**Computed band gaps across crystals of space group P4mm**

For 8 crystals of space group P4mm, the table gives band gaps. The values come from HSEsol calculations that I run in VASP 6.6.1. For the structures, I rely on relaxations done with r2SCAN before the present calculations. The mean atomic mass is not a calculated result. It follows from the formula alone.

```
crystal    band gap (eV)  mean atomic mass (u)
BaTiPb2O6            1.4                 69.56
ZrTiPb2O6            3.7                 64.95
SrTiPb2O6            1.7                 64.59
CaTiPb2O6            1.6                 59.83
BaTiS3               0.3                 56.28
NaSr2SiCl            0.0                 52.35
Ti2SnPbO6            1.9                 51.76
Ba2ZrTiO6            3.9                 50.97
```

Sorting by band gap does not bring the mean atomic mass into any clear order in this set.